Here are the elastic constant C12, formation energy and elastic constant C13 I got for 6 crystals of space group P4/mmm. All values were calculated in VASP 6.6.1 with AM05.

```
crystal	C12 (GPa)	formation energy (eV/atom)	C13 (GPa)
TaVC2	238	-0.52	114.9
HfNbC2	194	-0.81	108.2
HfTaC2	207	-0.85	107.4
In2Ir	54	-0.10	83.7
In2Pd	53	-0.36	74.3
SrMgTe2	31	-1.12	14.9
```

Of all the crystals in the table, TaVC2 came out with the highest elastic constant C12, 238 GPa, while SrMgTe2 came out with the lowest elastic constant C12, 31 GPa. There was a general tendency for a higher elastic constant C12 to go with a higher elastic constant C13. One exception was HfTaC2: its elastic constant C12 was higher than that of HfNbC2 (207 GPa against 194 GPa), yet its elastic constant C13 was lower (107.4 GPa against 108.2 GPa). Averaged over the 3 crystals that contain carbon, the elastic constant C12 was 213 GPa. For the others the mean was 46 GPa.